Here we have 9 crystals of three elements, and for each of them the bulk modulus, minimum optical phonon frequency and Young's modulus as calculated with PET-OMAD-S. The calculations were run in UPET.

```
crystal,bulk modulus (GPa),min. optical phonon at Γ (cm⁻¹),Young's modulus (GPa)
ZrMo3N4 (P-3m1),314.98,124.96,504.58
WMoSi4 (P2),208.25,119.79,332.20
WSiGe (Pmc2_1),194.99,112.38,317.87
BaWO3 (cubic perovskite),202.96,119.15,212.68
ZrTi7Si8 (Pmmm),130.03,46.24,127.05
NiBiSe (P2_13),94.61,62.15,111.64
MgInAg2 (Heusler),75.54,80.40,45.03
Li2MgCd (F-43m),32.04,161.97,38.68
AlGa2Bi3 (P-3m1),46.51,21.67,12.00
```

On the whole, crystals with a higher Young's modulus also have a higher bulk modulus, though the pattern is not without exceptions. The tendency does not always hold. For WSiGe the Young's modulus is 317.87 GPa, for BaWO3 it is 212.68 GPa. The bulk modulus of WSiGe is 194.99 GPa, which is lower than the 202.96 GPa of BaWO3. The mean bulk modulus is 202.07 GPa for the 3 crystals that contain tungsten and 115.62 GPa for all the others. No crystal in the table exceeds ZrMo3N4 in bulk modulus, which reaches 314.98 GPa there, and none falls below Li2MgCd, at 32.04 GPa.